Calculated lattice parameter a, longitudinal speed of sound, minimum optical phonon frequency and elastic constant C44 are given for 9 crystals of space group P-4m2 that contain tellurium, using PET-OMAD-S as implemented in UPET.

```
crystal     a (Å)  longitudinal speed of sound (km/s)  min. optical phonon at Γ (cm⁻¹)  C44 (GPa)
Cd3HgTe4   4.6003                               2.992                            20.26      18.36
NaAgHgTe2  4.6501                               2.856                            31.71      13.27
MgZnTe2    4.4012                               3.655                            51.90      20.82
ZnCd3Te4   4.5066                               3.286                            34.25      22.03
Cd2TeSe    4.4459                               3.311                            34.76      18.96
CsKMgTe2   5.1477                               2.879                            53.14       5.88
HgZnTe2    4.4384                               3.099                            29.98      23.90
Cd2TeS     4.3508                               3.515                            40.03      18.77
Zn2TeSe    4.1471                               3.994                            57.33      33.28
```

Crystals with a larger lattice parameter a tend to have a lower elastic constant C44. This does not hold for ZnCd3Te4 and Cd2TeS: ZnCd3Te4 has the larger lattice parameter a (4.5066 Å against 4.3508 Å), but its elastic constant C44 is higher (22.03 GPa against 18.77 GPa). Crystals that contain zinc (4 in total) have a mean elastic constant C44 of 25.01 GPa, against 15.05 GPa for the others. Elastic constants C44 range from 5.88 GPa for CsKMgTe2 to 33.28 GPa for Zn2TeSe.